Calculations with PET-MAD-S 1.6 in UPET give the density and mean nearest-neighbour distance of the 11 crystals that contain gold listed below.

| crystal | structure | density (g/cm³) | mean nearest-neighbour distance (Å) |
|---|---|---|---|
| InAu3 | Fm-3m | 15.80 | 2.89 |
| Ag3Au | Cu3Au type | 12.29 | 2.92 |
| Cu3Au | Cu3Au type | 12.26 | 2.65 |
| Zn2Au | I4/mmm | 11.85 | 2.73 |
| Cu2AuSn | F-43m | 11.56 | 2.74 |
| In3Ag7Au2 | Amm2 | 10.94 | 2.90 |
| CuAu3Si4 | P2/m | 9.47 | 2.48 |
| AlAuN2 | R3m | 8.39 | 1.95 |
| K2Au3 | Immm | 8.15 | 3.00 |
| In2AuBiSe2 | I-4m2 | 7.13 | 2.68 |
| Cs2AuSbI6 | P4/mmm | 5.17 | 3.19 |

Of all entries, InAu3 shows the highest density and Cs2AuSbI6 the lowest density. No clear connection between the density and the mean nearest-neighbour distance appears among these crystals.